**Results for point defects in crystals that contain nitrogen: maximum atomic spin moment and gap between filled and empty levels**

For 6 point defects in crystals that contain nitrogen, maximum atomic spin moment and gap between filled and empty levels were calculated with PBEsol+D3(BJ) using GPAW 26.7.0. The results are given below. Relaxation of the structures had been done separately with PBE.

```
crystal	crystal structure	defect	max. spin moment of an atom (μB)	gap between filled and empty levels (eV)
Ge5SnN8	R-3m	20% Ga	0.07	0.00
GaAlN2	R3m	Pb-doped, cell of 28 atoms	0.12	0.00
Si3Ge3N8	Pm	Si vacancy (site 2 of 3), cell of 27 atoms	0.34	0.00
Al6C3N2	R-3m	C vacancy (4-fold site), cell of 32 atoms	0.00	0.04
Si3N4	P6_3/m	S-doped, cell of 28 atoms	0.13	0.39
LiH2N	Fddd	12.5% Si	0.24	0.78
```

No clear relation between maximum atomic spin moment and gap between filled and empty levels is seen in this table.